Computed values for crystals of space group R-3m that contain tin: longitudinal speed of sound and density

For 7 crystals of space group R-3m that contain tin I ran PBEsol calculations in VASP 6.6.1. The table shows the resulting longitudinal speed of sound and density.

```
crystal   longitudinal speed of sound (km/s)  density (g/cm³)
AuSn                                    2.79           11.771
SnPbSe2                                 3.63            7.343
CdSnAs2                                 3.98            7.082
Zr3Sn3N8                                6.70            6.574
Sn2SeS                                  4.20            5.798
BaSnF6                                  4.07            5.130
Si3Sn                                   6.08            3.617
```

As a rough trend, the entries with a higher longitudinal speed of sound have a lower density. It doesn't hold for every pair. For Zr3Sn3N8 I get a longitudinal speed of sound of 6.70 km/s and a density of 6.574 g/cm³, for BaSnF6 a longitudinal speed of sound of 4.07 km/s and a density of 5.130 g/cm³, so Zr3Sn3N8 has the higher longitudinal speed of sound but its density is higher.